The table below lists the shear modulus, bulk modulus, mean nearest-neighbour distance and density of states near the Fermi level of 6 crystals that contain tantalum, all calculated with vdW-DF-cx in SIESTA.

| crystal | shear modulus (GPa) | bulk modulus (GPa) | mean nearest-neighbour distance (Å) | DOS within 0.2 eV of the Fermi level (states/eV per atom) |
|---|---|---|---|---|
| Ta2VMn (P2/m) | 81.01 | 219.11 | 2.609 | 0.9 |
| TaMoTe4 (Pm) | 33.80 | 53.29 | 2.759 | 0.6 |
| TaRh3 (Cu3Au type) | 168.91 | 294.89 | 2.730 | 0.5 |
| Ta2VP3 (P-6) | 50.92 | 156.23 | 2.411 | 0.5 |
| Ta2VC3 (P-6) | 82.06 | 263.12 | 2.106 | 0.5 |
| TaIr3 (Cu3Au type) | 227.42 | 359.86 | 2.753 | 0.4 |

In this set, the bulk modulus was highest for TaIr3, with 359.86 GPa, and lowest for TaMoTe4, with 53.29 GPa. Sorted by shear modulus, the crystals stood in exactly the same order as when sorted by bulk modulus, without exception.